Table of maximum atomic spin moment and gap between filled and empty levels for point defects in crystals that contain oxygen

For 8 point defects in crystals that contain oxygen, I calculated the maximum atomic spin moment and gap between filled and empty levels with HSEsol in VASP. The results are in the table below. For the structures themselves, I relied on an earlier relaxation with PBE.

| crystal | crystal structure | defect | max. spin moment of an atom (μB) | gap between filled and empty levels (eV) |
|---|---|---|---|---|
| Zr3HfO8 | I-42m | Nb-doped, cell of 24 atoms | 0.85 | 1.95 |
| HfO2 | P2_1/c | 25% Ta | 0.67 | 1.08 |
| MgZnO2 | P3m1 | 16.7% N, +0.8% biaxial strain in the (0001) plane | 0.48 | 1.03 |
| ScPO4 | I4_1/amd | Si-doped, cell of 36 atoms | 0.20 | 0.51 |
| ZnBeO2 | P3m1 | Zn vacancy, cell of 35 atoms | 0.47 | 0.43 |
| Ba2ScTaO6 | Amm2 | N-doped, cell of 30 atoms | 0.45 | 0.41 |
| GeSn3O8 | Immm | Ga-doped, cell of 24 atoms | 0.15 | 0.00 |
| BaSrTi2O6 | Imm2 | Ti vacancy, cell of 29 atoms | 0.46 | 0.00 |

Crystals with a larger gap between filled and empty levels tend, on the whole, to have a larger maximum atomic spin moment as well. An exception can be seen in Si-doped ScPO4, whose gap between filled and empty levels (0.51 eV) is larger than that of the Ti vacancy in BaSrTi2O6 (0.00 eV), while its maximum atomic spin moment (0.20 μB) is smaller than that of the Ti vacancy in BaSrTi2O6 (0.46 μB).